This table collects calculated formation energy, elastic constant C12 and density for 10 crystals of two elements. The method throughout is PBE+D3(BJ), and the program is Quantum ESPRESSO 7.5. The mean atomic mass listed here follows from the formula alone and is not an output of the calculations.

```
crystal	formation energy (eV/atom)	C12 (GPa)	density (g/cm³)	mean atomic mass (u)
LuS (rock salt)	-2.084	23	9.2	104
HgS (P3_221)	-0.242	9	8.1	116
InN (zinc blende)	0.030	111	6.8	64
SnO2 (CdI2 type)	-1.486	85	6.1	50
SnSe2 (CdI2 type)	-0.366	29	6.0	92
InTe (P-6m2)	-0.265	18	5.8	121
ZnO (zinc blende)	-1.421	126	5.6	41
ZnO (wurtzite)	-1.427	118	5.6	41
P2Se3 (R-3m)	0.020	30	4.9	60
SnS2 (P6_3mc)	-0.530	33	4.5	61
```

The elastic constant C12 ranges from 9 GPa for HgS to 126 GPa for ZnO (zinc blende). The elastic constant C12 and the mean atomic mass tend to run in opposite directions here. Where the elastic constant C12 is higher, the mean atomic mass is mostly lower. InN and P2Se3 show an exception. The elastic constant C12 is higher for InN (111 GPa, against 30 GPa for P2Se3), yet the mean atomic mass of InN is higher: 64 u against 60 u. For the 3 crystals that contain oxygen, the mean elastic constant C12 comes to 110 GPa. The remaining crystals give a mean of 36 GPa.